### Computed values for crystals of space group P4/nmm that contain bismuth: elastic constant C13, Poisson's ratio, longitudinal speed of sound and lattice parameter a

For 8 crystals of space group P4/nmm that contain bismuth, we collect here the elastic constant C13, Poisson's ratio, longitudinal speed of sound and lattice parameter a as calculated with PBEsol using the unnamed plane-wave code.

```
crystal  C13 (GPa)  Poisson's ratio  longitudinal speed of sound (km/s)  a (Å)
NaMgBi        13.5            0.271                               2.972   4.69
CaLiBi        22.5            0.209                               3.510   4.56
Gd2BiN        23.9            0.301                               3.489   4.56
ThBi2         45.1            0.318                               3.099   4.50
ThBiTe        43.6            0.320                               3.315   4.46
LiCdBi        28.7            0.329                               2.783   4.42
CaMgBiF       31.1            0.289                               3.690   4.36
CaCdBiF       32.5            0.325                               3.167   4.35
```

At one end of the range sits NaMgBi, with a lattice parameter a of 4.69 Å. At the other end is CaCdBiF, with 4.35 Å. In this set the lattice parameter a and the Poisson's ratio pull in opposite directions: where the lattice parameter a is larger, the Poisson's ratio is mostly lower. Still, there are departures from the trend, such as ThBi2 and CaMgBiF. Here ThBi2 has the larger lattice parameter a, at 4.50 Å against 4.36 Å, while its Poisson's ratio is higher, at 0.318 against 0.289. Of the crystals in the table, 3 contain calcium. Their mean lattice parameter a is 4.42 Å, against 4.53 Å for the others.